### Computed mean nearest-neighbour distance, band gap and refractive index for a set of crystals of three elements

The table lists the mean nearest-neighbour distance, band gap and refractive index of 15 crystals of three elements, calculated with r2SCAN in the unnamed plane-wave code.

```
crystal          mean nearest-neighbour distance (Å)  band gap (eV)  long-wavelength refractive index
Li2SO4 (Fddd)                                   1.63            7.0                             1.559
ZrHf3O8 (I-42m)                                 2.06            5.0                             2.195
SrHfO3 (R-3c)                                   2.17            4.7                             2.019
HfSiO4 (I4_1md)                                 1.80            4.0                             2.010
HfTi3O8 (Amm2)                                  1.88            3.3                             2.334
NbAlO4 (P-1)                                    1.79            3.2                             2.037
LiAlTe2 (I-42d)                                 2.67            2.8                             2.358
HfTiO4 (I4_1md)                                 1.97            2.8                             2.360
CdGeO3 (R-3)                                    1.95            2.3                             2.050
CdSiP2 (I-42d)                                  2.33            1.6                             3.100
KTlO (C2/m)                                     2.45            1.5                             2.149
TiZnN2 (P3m1)                                   1.98            1.3                             3.277
Zn4Te3Se (Pm)                                   2.55            1.3                             2.719
Al3BP4 (P-43m)                                  2.17            1.3                             2.886
B4As3P (Cm)                                     2.02            1.2                             3.008
```

- Of the crystals listed, TiZnN2 has the highest refractive index (3.277) and Li2SO4 the lowest (1.559).
- A higher refractive index mostly goes with a smaller band gap in these crystals.
- An exception is HfTiO4: its refractive index is higher than that of KTlO (2.360 against 2.149), yet its band gap is larger (2.8 eV against 1.5 eV).
- For the 9 members that contain oxygen, the mean refractive index is 2.079. For all other members it is 2.891.